In the following table I have gathered the density, formation energy and volume per atom of 11 crystals that contain carbon, which were obtained from PBEsol calculations carried out in VASP 6.6.1.

<table>
<tr><th>crystal</th><th>structure</th><th>density (g/cm³)</th><th>formation energy (eV/atom)</th><th>volume per atom (Å³)</th></tr>
<tr><td>Ca2Ag2TeC</td><td>P-6m2</td><td>5.577</td><td>0.079</td><td>21.6</td></tr>
<tr><td>Si4Ge3C</td><td>Cm</td><td>3.950</td><td>0.234</td><td>18.0</td></tr>
<tr><td>SiSnC</td><td>Cm</td><td>5.303</td><td>0.508</td><td>16.6</td></tr>
<tr><td>Ti2Si3Sn2C3</td><td>R3m</td><td>4.923</td><td>0.287</td><td>15.3</td></tr>
<tr><td>Si5Ge2C3</td><td>I-4m2</td><td>3.880</td><td>0.206</td><td>13.8</td></tr>
<tr><td>NbGaC2</td><td>P-3m1</td><td>6.072</td><td>0.299</td><td>12.8</td></tr>
<tr><td>Ta3CrC2</td><td>P6_3/mmc</td><td>13.703</td><td>-0.327</td><td>12.5</td></tr>
<tr><td>ZrHfC2</td><td>P4/nmm</td><td>9.776</td><td>-0.981</td><td>12.5</td></tr>
<tr><td>Hf6TaC4N3</td><td>R3m</td><td>13.590</td><td>-1.334</td><td>11.7</td></tr>
<tr><td>Hf2TiC3</td><td>P-3m1</td><td>10.643</td><td>-0.958</td><td>11.5</td></tr>
<tr><td>Mn3C</td><td>Pnma</td><td>8.300</td><td>-0.206</td><td>8.8</td></tr>
</table>

The formation energy and the density appear to be inversely linked, since a higher formation energy generally comes with a lower density in this set. An example that breaks the trend is SiSnC, whose formation energy of 0.508 eV/atom is higher than the 0.206 eV/atom of Si5Ge2C3, but whose density of 5.303 g/cm³ is higher than the 3.880 g/cm³ of Si5Ge2C3.

The crystals NbGaC2 and Si4Ge3C break the pattern as well, since NbGaC2 combines the higher formation energy of the two (0.299 eV/atom vs. 0.234 eV/atom) with a higher density (6.072 g/cm³ vs. 3.950 g/cm³). If the table is split into the 4 crystals that contain silicon and the others, the mean density is 4.514 g/cm³ for the first group and 9.666 g/cm³ for the second. Of all the crystals in the table, Ta3CrC2 has the highest density at 13.703 g/cm³, while Si5Ge2C3 has the lowest density at 3.880 g/cm³.